Below are 6 crystals that contain oxygen. Their mean nearest-neighbour distance and density come from calculations with PET-OMAD-S, run in UPET. Keep in mind that the mean atomic mass is fixed by the formula. It is not an outcome of the calculations.

| crystal | structure | mean nearest-neighbour distance (Å) | mean atomic mass (u) | density (g/cm³) |
|---|---|---|---|---|
| HfNbO4 | P-4m2 | 2.052 | 55.90 | 8.796 |
| HfSiO4 | P-4m2 | 1.867 | 45.10 | 7.516 |
| AgReO4 | I4_1/a | 1.865 | 59.68 | 7.332 |
| WO3 | ReO3 type | 1.903 | 57.96 | 6.984 |
| Cr2InAgO8 | I-4 | 1.772 | 37.89 | 5.572 |
| Si3SnO8 | C2/m | 1.806 | 27.58 | 5.183 |

On the whole, a higher density goes with a larger mean nearest-neighbour distance in this table. A few crystals may not follow this. HfSiO4 and WO3 go against this tendency. HfSiO4 has the higher density of the two (7.516 g/cm³ and 6.984 g/cm³), but its mean nearest-neighbour distance of 1.867 Å is smaller than that of WO3, which is 1.903 Å. The highest density in this set belongs to HfNbO4, and the lowest density belongs to Si3SnO8. Their values are 8.796 g/cm³ and 5.183 g/cm³.